# Crystals of four elements and their volume per atom, bulk modulus and shear modulus

We look at the volume per atom, bulk modulus and shear modulus of 6 crystals of four elements. The numbers are calculated, not measured. The method is PBE, and the program is Quantum ESPRESSO.

```
crystal,structure,volume per atom (Å³),bulk modulus (GPa),shear modulus (GPa)
RbLiSO4,P6_3,15.7,33.81,17.7
K2NaCrF6,Fm-3m,14.9,42.75,24.7
AlIn2As2P,I-4m2,26.4,58.64,31.7
SrTi2PbO6,Fm-3m,12.4,172.96,100.2
ZnAl4CdO8,F-43m,10.4,179.32,78.0
Sc4AlInN6,Cmmm,11.3,193.46,137.0
```

Look at the bulk modulus and the volume per atom side by side. Where the bulk modulus is higher, the volume per atom is mostly smaller. AlIn2As2P and RbLiSO4 do not fit the tendency. AlIn2As2P has a higher bulk modulus (58.64 GPa, against 33.81 GPa for RbLiSO4). Its volume per atom is larger all the same (26.4 Å³, against 15.7 Å³).